Crystals that contain iron: longitudinal speed of sound, minimum optical phonon frequency and maximum zone-centre phonon frequency without LO shift

Below you'll find longitudinal speed of sound, minimum optical phonon frequency and maximum zone-centre phonon frequency without LO shift for 14 crystals that contain iron. These are calculated values. I used SevenNet 0.13.0 with SevenNet-0. The mean atomic mass only depends on the formula. It isn't one of the calculated values.

```
crystal,structure,longitudinal speed of sound (km/s),mean atomic mass (u),min. optical phonon at Γ (cm⁻¹),"max. phonon at Γ, no LO shift (cm⁻¹)"
MgFeCo2,Heusler,5.94,50,181,351.77
AlFeNi6,P4/mmm,5.69,54,116,333.80
CaZnFe4O8,R3m,6.68,33,102,634.11
HfNbFe4,F-43m,4.69,82,99,294.95
FeCo2Pd,P4mm,4.04,70,98,285.49
FeCo3,P2/m,4.75,58,98,301.06
Fe2CoNi4Pd,Pmmm,4.98,64,98,252.98
Mn2FeIr,Heusler,4.69,89,96,206.49
Fe4B3,C2/c,7.37,37,78,751.87
FeRuBi2O6,R3,3.78,67,76,507.62
Fe3Co2Pt,P4/mmm,4.42,80,69,270.27
FeNiPt,P3m1,4.41,103,66,301.05
LaFeGe,P-62m,3.28,89,54,289.92
InFe2Co4Pb,R-3m,4.70,84,48,207.02
```

The highest longitudinal speed of sound in the table belongs to Fe4B3 (7.37 km/s). The lowest belongs to LaFeGe (3.28 km/s). If you sort by mean atomic mass, the longitudinal speed of sound mostly drops as you go. A higher mean atomic mass tends to mean a lower longitudinal speed of sound. FeRuBi2O6 and Mn2FeIr are a counterexample. With 89 u against 67 u, Mn2FeIr has the higher mean atomic mass. But its longitudinal speed of sound is higher: 4.69 km/s, against 3.78 km/s for FeRuBi2O6.